Survey of density, mean nearest-neighbour distance and formation energy across crystals that contain tin

This table gives the density, mean nearest-neighbour distance and formation energy of 11 crystals that contain tin. The values are results of calculations with PBEsol in VASP. Unlike the other columns, the mean atomic mass requires no calculation. The formula determines it.

| crystal | structure | density (g/cm³) | mean nearest-neighbour distance (Å) | formation energy (eV/atom) | mean atomic mass (u) |
|---|---|---|---|---|---|
| MgSnO3 | Cmcm | 5.841 | 2.07 | -2.07 | 38.2 |
| SiSnS4 | C2 | 2.856 | 2.20 | -0.41 | 45.8 |
| AlNi2Cu3AgSn | Pmm2 | 8.870 | 2.61 | -0.12 | 70.2 |
| Mn3Sn | P6_3/mmc | 8.886 | 2.49 | 0.10 | 70.9 |
| CdSnS2 | Pmmm | 5.638 | 2.74 | -0.48 | 73.8 |
| Zn2Cu4GeSnSe8 | Amm2 | 5.672 | 2.40 | -0.35 | 75.5 |
| Ta4V6SiSn | P-3m1 | 10.862 | 2.58 | -0.22 | 98.0 |
| Cu3AuSn4 | P2/m | 9.233 | 2.61 | -0.11 | 107.8 |
| CdSnTeSe | P4mm | 6.749 | 2.86 | -0.35 | 109.4 |
| NiAgAu4Sn6 | P3m1 | 10.778 | 2.73 | -0.19 | 138.9 |
| Cs4Au7Sn2 | R-3m | 8.968 | 2.95 | -0.33 | 165.2 |

Among these crystals, the mean nearest-neighbour distance of Cs4Au7Sn2 is largest, namely 2.95 Å. That of MgSnO3 is smallest, namely 2.07 Å. Crystals with a larger mean nearest-neighbour distance tend to have a higher mean atomic mass as well. The rule is not strict. Not every pair follows this. AlNi2Cu3AgSn has a mean nearest-neighbour distance of 2.61 Å, and Zn2Cu4GeSnSe8 one of 2.40 Å. The mean atomic mass of AlNi2Cu3AgSn is lower, however, at 70.2 u compared with 75.5 u. CdSnS2 and Cu3AuSn4 also run against the tendency. With 2.74 Å, the mean nearest-neighbour distance of CdSnS2 is larger than the 2.61 Å of Cu3AuSn4. The mean atomic mass of CdSnS2, at 73.8 u, is lower than that of Cu3AuSn4, at 107.8 u. The crystals CdSnS2 and NiAgAu4Sn6 have almost equal mean nearest-neighbour distance (2.74 Å and 2.73 Å). Yet their mean atomic mass is clearly different (73.8 u and 138.9 u).